Density of states near the Fermi level, change in volume per atom and distance to the site's neighbours in point defects in crystals that contain lutetium

This table covers 11 point defects in crystals that contain lutetium. For each, it gives the density of states near the Fermi level, change in volume per atom and distance to the site's neighbours. We calculated them with r2SCAN in VASP.

| crystal | crystal structure | defect | DOS within 0.4 eV of the Fermi level (states/eV per atom) | change in volume (%) | mean distance to neighbours (Å) |
|---|---|---|---|---|---|
| LuAl2 | cubic Laves | Sr-doped, cell of 24 atoms | 0.4 | 2.4 | 3.32 |
| LuOs3B2 | P6/mmm | P-doped, cell of 36 atoms | 0.5 | 1.7 | 2.30 |
| LuAl3 | P6_3/mmc | Zn-doped, cell of 24 atoms | 0.3 | -0.3 | 2.94 |
| LuRuB4 | Pbam | 6.25% C | 0.2 | -0.8 | 1.74 |
| LuB2C2 | P4/mbm | 25% N | 0.2 | -1.2 | 1.53 |
| LuAu | CsCl type | 25% Zr | 0.6 | -1.7 | 3.02 |
| LuInAu2 | Heusler | 25% Al | 0.3 | -1.9 | 2.85 |
| LuOs2 | P6_3/mmc | 25% Ta | 0.9 | -2.3 | 3.09 |
| Lu8Te | P-62m | W-doped, cell of 27 atoms | 0.9 | -2.6 | 3.43 |
| LuH2 | fluorite | Ti-doped, cell of 24 atoms | 0.2 | -4.4 | 2.01 |
| LuBi | rock salt | 25% Si | 0.3 | -5.5 | 3.05 |

Sr-doped LuAl2 has the largest change in volume per atom in the table, 2.4 %. LuBi with 25% Si has the smallest, -5.5 %. In this set, the change in volume per atom does not follow the distance to the site's neighbours in any clear way. With 3.02 Å and 3.05 Å, LuAu with 25% Zr and LuBi with 25% Si hardly differ in distance to the site's neighbours. In change in volume per atom they clearly do, with -1.7 % and -5.5 %.